Calculations with mBJ in VASP 6.6.1 give the minimum direct gaps shown here. The set holds 11 crystals that contain cadmium. All structures come from an earlier relaxation with PBEsol. One column is different. The mean atomic mass comes from the formula, not from the calculations.

```
crystal,minimum direct gap (eV),mean atomic mass (u)
CdHg2Se3 (Imm2),0.64,125
Cd2Hg2Te2SeS (Pmm2),0.76,124
Cd4Te2SeS (P3m1),1.39,102
MgCd4Te3Se2 (I-4m2),1.92,101
CsCdCl3 (cubic perovskite),4.35,70
ZnCd7S8 (P3m1),2.76,69
CdZnS2 (P3m1),2.87,60
Cd2SiSnO6 (R3),3.64,47
Ga2CdO4 (Cc),3.40,45
Mg2CdSnO4 (I4mm),2.94,43
ScAlCdO4 (R3m),3.23,35
```

Of all the crystals here, CsCdCl3 has the largest minimum direct gap. Its value is 4.35 eV. The smallest minimum direct gap is that of CdHg2Se3, 0.64 eV. There is a tendency here. Crystals with a higher mean atomic mass mostly show a smaller minimum direct gap. CsCdCl3 goes against this. Its mean atomic mass is higher than that of Mg2CdSnO4, 70 u against 43 u. Yet its minimum direct gap is larger: 4.35 eV against 2.94 eV.

These results say nothing about whether the crystals can all be made. Some are known only on paper.